## Films that contain indium: calculated band gap, electron affinity and ionisation energy

Table 1 lists the band gap, electron affinity and ionisation energy of 11 films that contain indium. I calculated all values with SCAN in VASP. All calculations start from structures that I relaxed previously with r2SCAN.

| crystal | crystal structure | film | band gap (eV) | electron affinity (eV) | ionisation energy (eV) |
|---|---|---|---|---|---|
| GaInSb2(11-20) | R3m | 9.1 Å | 0.70 | 4.0 | 4.69 |
| AlIn2SbAs2(100) | Imm2 | 8.7 Å | 1.14 | 3.9 | 5.04 |
| In3SbAsP(010) | Cm | 8.7 Å | 1.13 | 3.9 | 5.05 |
| Ga2InAs3(010) | Imm2 | 12.5 Å | 0.96 | 4.1 | 5.07 |
| AlIn2As2P(010) | Imm2 | 18.7 Å | 1.19 | 4.0 | 5.15 |
| InN(10-10) | wurtzite | 12.3 Å | 0.31 | 5.0 | 5.27 |
| InAlSb2(11-20) | P3m1 | 4.5 Å | 1.63 | 3.7 | 5.37 |
| In2AsP(11-20) | R3m | 4.2 Å | 1.91 | 3.5 | 5.44 |
| AlIn2AsP2(010) | Cm | 10.3 Å | 1.36 | 4.1 | 5.46 |
| InAgSe2(110) | I-42d | 8.6 Å | 1.38 | 4.5 | 5.88 |
| InAgS2(010) | Pna2_1 | 4.1 Å | 2.31 | 3.9 | 6.19 |

The band gap ranges from 0.31 eV for InN(10-10) to 2.31 eV for InAgS2(010). The ionisation energy and the band gap broadly go together in this table. A higher ionisation energy usually comes with a larger band gap. The trend breaks down for InN(10-10) relative to AlIn2SbAs2(100). Its ionisation energy is higher, at 5.27 eV against 5.04 eV, but its band gap is smaller, at 0.31 eV against 1.14 eV.